### Density of states near the Fermi level and work function computed for sheets that contain selenium

The table lists density of states near the Fermi level and work function for 8 sheets that contain selenium, calculated with r2SCAN+rVV10 in VASP 6.6.1. Prior to these calculations, all structures were relaxed with r2SCAN.

| crystal | DOS within 0.2 eV of the Fermi level (states/eV per atom) | work function (eV) |
|---|---|---|
| ZrSnSe4 | 0.1 | 6.197 |
| Nb2PdSe6 | 0.2 | 5.364 |
| Ti2Se3S | 0.2 | 5.480 |
| TiSe2 | 0.3 | 5.439 |
| VWSe4 | 0.3 | 5.619 |
| TaMo3Se8 | 0.4 | 5.499 |
| TaWSe4 | 0.4 | 5.477 |
| NbWSe4 | 0.5 | 5.525 |

In this set of crystals, work function shows no clear dependence on density of states near the Fermi level. The largest value of work function is found for ZrSnSe4, the smallest for Nb2PdSe6. The two values are 6.197 eV and 5.364 eV.